# Calculated surface energy, density of states near the Fermi level and work function of films with (001) faces

For 7 films with (001) faces, the surface energy, density of states near the Fermi level and work function given below were calculated with r2SCAN, using the unnamed plane-wave code.

| crystal | crystal structure | film | surface energy (J/m²) | DOS within 0.2 eV of the Fermi level (states/eV per atom) | work function (eV) |
|---|---|---|---|---|---|
| YP(001) | rock salt | 16.8 Å | 0.81 | 0.05 | 4.04 |
| PtSi(001) | Pnma | 15.0 Å | 1.62 | 0.32 | 4.87 |
| NiSi(001) | P2_13 | 6.8 Å | 0.95 | 0.35 | 4.65 |
| CoNiSiGe(001) | P2_1/m | 11.7 Å | 1.79 | 0.45 | 4.32 |
| TiSe(001) | Pnma | 15.7 Å | 1.13 | 0.65 | 3.94 |
| V3Cu2(001) | I4/mmm | 20.6 Å | 2.30 | 0.83 | 4.57 |
| Pd(001) | fcc | 7.8 Å | 1.76 | 2.00 | 5.08 |

Where the density of states near the Fermi level is higher, the surface energy is mostly higher too. Contrary to this tendency, the surface energy of NiSi(001) (0.95 J/m²) is lower than that of PtSi(001) (1.62 J/m²), even though the density of states near the Fermi level of NiSi(001) (0.35 states/eV per atom) is higher than that of PtSi(001) (0.32 states/eV per atom).